Below, the density of states near the Fermi level and defect formation energy are listed for 11 point defects in crystals that contain selenium. These values were obtained from calculations with PBE+D3(BJ) in VASP 6.6.1.

| crystal | crystal structure | defect | DOS within 0.4 eV of the Fermi level (states/eV per atom) | defect formation energy (eV) |
|---|---|---|---|---|
| TaWSe3S | P3m1 | S-on-W antisite, cell of 24 atoms | 0.551 | 5.154 |
| Hf2Te2SeS | Cm | S vacancy (site 1 of 2), cell of 23 atoms | 0.387 | 4.609 |
| NbSe2 | P6_3/mmc | Nb vacancy, cell of 23 atoms | 0.592 | 4.338 |
| Nb2W2Se3S5 | P3m1 | S vacancy (site 5 of 5), cell of 35 atoms | 0.408 | 3.835 |
| TaMoSe4 | P-6m2 | Se-on-Ta antisite, cell of 24 atoms | 0.217 | 3.668 |
| Zr3TiSe7S | P3m1 | Se vacancy (site 3 of 7), cell of 35 atoms | 0.317 | 3.107 |
| TiSe2 | CdI2 type | Se vacancy, −3.6% biaxial strain in the (0001) plane, cell of 26 atoms | 0.442 | 0.874 |
| GeSnSe4 | P2/m | Ge-on-Sn antisite, +1.5% biaxial strain in the (100) plane, cell of 24 atoms | 0.290 | 0.703 |
| AuSe | C2/m | Se-on-Au antisite (2-fold site), cell of 36 atoms | 0.216 | 0.458 |
| TaWMo2Se8 | P-6m2 | W-on-Mo antisite, cell of 36 atoms | 0.204 | 0.355 |
| Pt5Se8S2 | P-3m1 | Se-on-S antisite, cell of 45 atoms | 0.255 | 0.056 |

The defect formation energy and the density of states near the Fermi level broadly rise together: the crystals with a higher defect formation energy mostly have a higher density of states near the Fermi level. An exception is seen with the S vacancy in Hf2Te2SeS and the Se vacancy in TiSe2: the S vacancy in Hf2Te2SeS has the higher defect formation energy (4.609 eV against 0.874 eV), yet its density of states near the Fermi level (0.387 states/eV per atom) is lower than that of the Se vacancy in TiSe2 (0.442 states/eV per atom). The defect formation energy is highest for the S-on-W antisite in TaWSe3S (5.154 eV) and lowest for the Se-on-S antisite in Pt5Se8S2 (0.056 eV).

The defects are taken as neutral, and their energies refer to atoms exchanged with the pure elements.